This table holds the band gap and volume per atom of 13 crystals that contain calcium. The numbers come from r2SCAN+rVV10 calculations run in the unnamed plane-wave code.

| crystal | structure | band gap (eV) | volume per atom (Å³) |
|---|---|---|---|
| CaZnO2 | P-4m2 | 1.4 | 12.674 |
| Ca2TaInO6 | P4/mmm | 1.4 | 13.217 |
| BaSrCa2Sb2O | I4mm | 0.9 | 28.809 |
| BaCaWPbO6 | I-4 | 3.1 | 14.290 |
| Ca2PtO4 | Pbam | 1.4 | 12.402 |
| Ca2Ti2SO5 | Amm2 | 2.3 | 13.825 |
| Ca2NbBiO6 | Pmm2 | 1.7 | 16.145 |
| BaCaZr2O6 | Cmmm | 3.7 | 14.031 |
| Sr2Ca2BiSbO | I4mm | 1.1 | 27.849 |
| BaCaTi2O6 | P4mm | 2.2 | 12.055 |
| CaTiO3 | cubic perovskite | 2.3 | 11.356 |
| CaWPb2O6 | I4/m | 2.4 | 13.904 |
| CaTi2PbSO5 | Amm2 | 2.0 | 14.570 |

The volume per atom is largest for BaSrCa2Sb2O (28.809 Å³) and smallest for CaTiO3 (11.356 Å³). Band gap and volume per atom seem unrelated in this set of crystals. Neither follows the other in a clear way.